Each row is one of 8 crystals of space group C2. The columns give the band gap, density and formation energy. These are calculated values, obtained with LDA in GPAW 26.7.0.

\begin{tabular}{lrrr}
\hline
crystal & band gap (eV) & density (g/cm³) & formation energy (eV/atom) \\
\hline
Al8Cu3Rh & 0.000 & 4.9 & -0.32 \\
Al5GaSb4As2 & 0.843 & 4.4 & -0.22 \\
Al3Ag5 & 0.000 & 8.3 & -0.09 \\
LaYTaNbO8 & 3.759 & 7.0 & -3.59 \\
Al3Hg5 & 0.000 & 10.8 & 0.07 \\
Nb3AsP2 & 0.000 & 7.3 & -1.00 \\
Si8Ge2SnC & 0.000 & 3.6 & 0.18 \\
BaSr2Co3O6 & 0.000 & 5.7 & -1.91 \\
\hline
\end{tabular}

Among these crystals, the density of Al3Hg5 is highest, at 10.8 g/cm³. The density of Si8Ge2SnC is lowest, at 3.6 g/cm³. The band gap does not follow the density in any clear way in these data. Measured volumes are usually a little larger than those from LDA. As a result, LDA densities are slightly high.